# Density and lattice parameter a of crystals with the rock-salt structure

Here are density and lattice parameter a of 12 crystals with the rock-salt structure. Every number comes from a revPBE+D3(BJ) calculation in Quantum ESPRESSO 7.5.

```json
[
  {"crystal": "InSb", "density (g/cm³)": 7.144, "a (Å)": 6.037},
  {"crystal": "NaBr", "density (g/cm³)": 3.330, "a (Å)": 5.899},
  {"crystal": "InSe", "density (g/cm³)": 6.572, "a (Å)": 5.807},
  {"crystal": "AgBr", "density (g/cm³)": 6.685, "a (Å)": 5.714},
  {"crystal": "AuBr", "density (g/cm³)": 10.134, "a (Å)": 5.661},
  {"crystal": "InAs", "density (g/cm³)": 6.968, "a (Å)": 5.655},
  {"crystal": "InS", "density (g/cm³)": 5.605, "a (Å)": 5.583},
  {"crystal": "BaO", "density (g/cm³)": 5.929, "a (Å)": 5.559},
  {"crystal": "CuBr", "density (g/cm³)": 6.525, "a (Å)": 5.266},
  {"crystal": "CaO", "density (g/cm³)": 3.412, "a (Å)": 4.779},
  {"crystal": "CdO", "density (g/cm³)": 8.026, "a (Å)": 4.737},
  {"crystal": "InN", "density (g/cm³)": 8.422, "a (Å)": 4.666}
]
```

Of all entries, AuBr has the highest density, at 10.134 g/cm³. NaBr has the lowest, at 3.330 g/cm³. Knowing the density of a crystal here tells you little about its lattice parameter a.